I calculated the ionisation energy and electron affinity of 12 films that contain oxygen with PBEsol, using CP2K 2026.2, and put the results in the table below. I took the crystal structures from an earlier relaxation with r2SCAN and did not relax them again.

<table>
<tr><th>crystal</th><th>crystal structure</th><th>film</th><th>ionisation energy (eV)</th><th>electron affinity (eV)</th></tr>
<tr><td>NbNiO4(001)</td><td>P2/c</td><td>9.9 Å</td><td>7.223</td><td>6.96</td></tr>
<tr><td>LiSbO3(11-20)</td><td>R-3</td><td>7.8 Å</td><td>7.452</td><td>5.41</td></tr>
<tr><td>NbVO5(010)</td><td>Cm</td><td>5.6 Å</td><td>6.705</td><td>5.01</td></tr>
<tr><td>MgZn2O3(010)</td><td>Imm2</td><td>14.5 Å</td><td>6.253</td><td>4.77</td></tr>
<tr><td>TaNbO5(010)</td><td>P2_1/m</td><td>7.7 Å</td><td>6.537</td><td>4.16</td></tr>
<tr><td>MgHfIn2O6(11-20)</td><td>P-3m1</td><td>7.0 Å</td><td>5.924</td><td>4.11</td></tr>
<tr><td>ScNbO4(001)</td><td>P2/c</td><td>7.6 Å</td><td>6.609</td><td>3.87</td></tr>
<tr><td>Bi2TeO2(101)</td><td>I4/mmm</td><td>7.6 Å</td><td>4.196</td><td>3.28</td></tr>
<tr><td>Sr2PdO3(010)</td><td>Immm</td><td>8.0 Å</td><td>3.281</td><td>3.25</td></tr>
<tr><td>LaAlO3(11-20)</td><td>R-3c</td><td>8.0 Å</td><td>6.213</td><td>2.52</td></tr>
<tr><td>KLaTiO4(100)</td><td>P4/nmm</td><td>9.5 Å</td><td>4.427</td><td>1.93</td></tr>
<tr><td>Li2MgZrO4(100)</td><td>I-4m2</td><td>4.2 Å</td><td>5.502</td><td>1.45</td></tr>
</table>

- The ionisation energy ranges from 3.281 eV for Sr2PdO3(010) up to 7.452 eV for LiSbO3(11-20).
- The electron affinity and the ionisation energy follow each other fairly well: a larger electron affinity mostly means a higher ionisation energy, with some exceptions.
- I'd point to Sr2PdO3(010) and Li2MgZrO4(100) as one exception. The electron affinity is 3.25 eV for Sr2PdO3(010) and 1.45 eV for Li2MgZrO4(100), while the ionisation energy is 3.281 eV for Sr2PdO3(010) and 5.502 eV for Li2MgZrO4(100), so the ionisation energy of Sr2PdO3(010) is lower despite its larger electron affinity.
- I get a mean ionisation energy of 6.768 eV for the 4 crystals that contain niobium and 5.406 eV for all others.